Results for crystals of four elements: minimum direct gap and formation energy

The table below lists minimum direct gap and formation energy for 9 crystals of four elements, all calculated with rev-vdW-DF2 in VASP.

```
crystal             minimum direct gap (eV)  formation energy (eV/atom)
GeBi4Te6S (P-3m1)                     0.378                       −0.24
Sn3Bi6Te11Se (Cm)                     0.378                       −0.26
GaB3P2N2 (Cm)                         0.489                       −0.34
Bi2TeSeS (C2/m)                       0.184                       −0.38
YbGePI (R3m)                          1.369                       −0.99
Hf2PtSe2S4 (P-3m1)                    1.300                       −1.18
KGaBr2Cl2 (C2/m)                      1.628                       −1.37
SiPbS2F2 (Pmn2_1)                     2.178                       −1.50
NbSn2SbO6 (Amm2)                      1.312                       −1.83
```

In most cases a higher formation energy goes along with a smaller minimum direct gap. The trend breaks for KGaBr2Cl2 and NbSn2SbO6. With −1.37 eV/atom against −1.83 eV/atom, the formation energy of KGaBr2Cl2 is higher, while its minimum direct gap of 1.628 eV is larger than the 1.312 eV of NbSn2SbO6. For formation energy, the mean is −0.29 eV/atom across the 3 crystals that contain bismuth and −1.20 eV/atom across the others. Of all the crystals listed, GeBi4Te6S has the highest formation energy (−0.24 eV/atom) and NbSn2SbO6 the lowest (−1.83 eV/atom).